Poisson's ratio, minimum optical phonon frequency and maximum zone-centre phonon frequency without LO shift for a set of crystals that contain scandium

The table below lists the Poisson's ratio, minimum optical phonon frequency and maximum zone-centre phonon frequency without LO shift of 13 crystals that contain scandium, which we calculate with PET-OMAD-S in UPET.

```
crystal        structure  Poisson's ratio  min. optical phonon at Γ (cm⁻¹)  max. phonon at Γ, no LO shift (cm⁻¹)
Y2Sc2GaN5         I4/mmm            0.216                          -186.38                                 759.8
ScGaAsP              R3m            0.431                            44.85                                 336.2
ScSbTe2S              Cm            0.220                            44.51                                 274.0
ScAl2In2N5         I-4m2            0.319                            83.98                                 709.3
Sc2GeS4            I-4m2            0.258                            59.49                                 312.3
ScCuSn      half-Heusler            0.232                           183.36                                 230.7
ScBN2             Pna2_1            0.344                           115.71                                 938.3
ScAlInN3           P-3m1            0.223                            85.16                                 683.3
Sc3InN4           I4/mmm            0.222                           169.10                                 523.4
Sc4In3N7             R3m            0.246                            65.91                                 631.5
ScNbCS               R3m            0.246                           205.69                                 556.0
Y2ScAlN4             R3m            0.244                           115.14                                 646.5
YScInN3            P-3m1            0.239                            73.01                                 601.0
```

The Poisson's ratio ranges from 0.216 for Y2Sc2GaN5 to 0.431 for ScGaAsP. We find no clear connection between the maximum zone-centre phonon frequency without LO shift and the Poisson's ratio of these crystals.

Whenever the table shows a negative phonon frequency, the value corresponds to an imaginary frequency and signals that this form of the structure is not stable.